Maximum shift of a host atom and outward shift of the neighbours of point defects in crystals that contain germanium

Here we look at 11 point defects in crystals that contain germanium. The table shows their maximum shift of a host atom and outward shift of the neighbours. We calculated these values with Tersoff, using LAMMPS.

| crystal | crystal structure | defect | max. shift of a host atom (Å) | mean outward shift of neighbours (Å) |
|---|---|---|---|---|
| Si15Ge | Amm2 | Si vacancy (site 6 of 8), cell of 31 atoms | 0.21 | 0.21 |
| Si5Ge3 | Pm | Si vacancy (site 4 of 5), cell of 31 atoms | 0.22 | 0.19 |
| Si3Ge5 | R3m | Si vacancy (site 3 of 3), cell of 31 atoms | 0.13 | 0.12 |
| Si9Ge | I-4m2 | Ge-on-Si antisite (site 4 of 5), cell of 50 atoms | 0.04 | 0.04 |
| SiGe | Imm2 | Ge-on-Si antisite (site 5 of 5), cell of 30 atoms | 0.04 | 0.03 |
| SiGe3 | P-4m2 | Ge-on-Si antisite, cell of 32 atoms | 0.03 | 0.03 |
| Si2Ge | C2/m | Ge-on-Si antisite (next to 2 Ge and 2 Si), −3% biaxial strain in the (001) plane, cell of 36 atoms | 0.04 | 0.03 |
| Si7Ge3 | R3m | Si-on-Ge antisite (next to 4 Ge), cell of 40 atoms | 0.03 | −0.03 |
| Si7Ge | P-43m | Si-on-Ge antisite, cell of 32 atoms | 0.03 | −0.03 |
| Si3Ge2 | R-3m | Ge vacancy (site 2 of 2), cell of 29 atoms | 0.62 | −0.13 |
| Si5Ge2 | Cm | Si vacancy (site 1 of 10), cell of 27 atoms | 1.90 | −0.54 |

We looked for a connection between the outward shift of the neighbours and the maximum shift of a host atom. In this table, none is clearly visible. Which crystal has the largest outward shift of the neighbours? The answer is the Si vacancy in Si15Ge, with 0.21 Å. The smallest outward shift of the neighbours is found for the Si vacancy in Si5Ge2, with −0.54 Å.